Using PBE+D3(BJ) in SIESTA, the effective electron mass and minimum direct gap were calculated for 6 crystals that contain rubidium, and these values make up the table below. The crystal structures used here had already been relaxed with PBEsol before these calculations were carried out. While the other values come from the calculations, the mean atomic mass is fixed by the formula of each crystal.

| crystal | mean atomic mass (u) | electron mass (mₑ) | minimum direct gap (eV) |
|---|---|---|---|
| Cs2RbInF6 (Fm-3m) | 58 | 0.51 | 5.704 |
| RbSeCF3 (P2_1/c) | 39 | 0.45 | 3.813 |
| CsRbPb2Cl6 (P4/mmm) | 85 | 0.26 | 1.972 |
| CsRbPb2Br6 (P4/mmm) | 111 | 0.19 | 1.548 |
| Rb2SrSnIBr5 (Pmmm) | 90 | 0.25 | 1.211 |
| Rb2CaSnIBr5 (Pmmm) | 86 | 0.20 | 1.076 |

The minimum direct gap and the effective electron mass appear to be linked, since a larger minimum direct gap generally comes with a larger effective electron mass in this set. An example that breaks the trend is CsRbPb2Br6, whose minimum direct gap of 1.548 eV is larger than the 1.211 eV of Rb2SrSnIBr5, but whose effective electron mass of 0.19 mₑ is smaller than the 0.25 mₑ of Rb2SrSnIBr5. Taking only the 3 crystals that contain bromine, the mean minimum direct gap is 1.278 eV, while for the remaining crystals it is 3.830 eV.